For 11 crystals that contain zinc, the table gives the mean nearest-neighbour distance, longitudinal speed of sound and bulk modulus as calculated with PET-MAD-S 1.6 in UPET. The calculations do not produce the mean atomic mass, which follows from the chemical formula.

```
crystal              mean nearest-neighbour distance (Å)  longitudinal speed of sound (km/s)  bulk modulus (GPa)  mean atomic mass (u)
RbZnBi (P4/nmm)                                    3.140                               2.404                  19                   120
ZnPb3Te4 (Cmmm)                                    3.099                               2.942                  41                   150
ZnAg6Sn (Pmm2)                                     2.867                               3.357                  79                   104
HfZnCdPd (Pmmm)                                    2.819                               3.885                 116                   116
Zn2Cd3HgTe6 (P3m1)                                 2.744                               3.115                  40                   120
SrZnSi3 (I4mm)                                     2.646                               5.000                  66                    47
MgZn4Te3Se2 (I-4m2)                                2.577                               3.987                  49                    83
MgZn2CdSe2S2 (Cmm2)                                2.424                               4.582                  60                    61
Zn2AlAgS4 (I-42m)                                  2.315                               5.105                  70                    49
ZnSiN2 (P2_1/c)                                    1.797                               8.095                 182                    30
ZnSiN2 (R3m)                                       1.776                               8.102                 186                    30
```

Of all crystals listed, ZnSiN2 (R3m) shows the highest longitudinal speed of sound, at 8.102 km/s, while RbZnBi shows the lowest, at 2.404 km/s. The data show a broad trend in which the longitudinal speed of sound is lower where the mean atomic mass is higher. The tendency does not hold for ZnPb3Te4 and RbZnBi. With a mean atomic mass of 150 u, ZnPb3Te4 exceeds RbZnBi (120 u) in this respect, but its longitudinal speed of sound of 2.942 km/s is higher than that of RbZnBi, which is 2.404 km/s. Crystals that contain silicon, 3 in number, reach a mean longitudinal speed of sound of 7.066 km/s, while the others reach 3.672 km/s.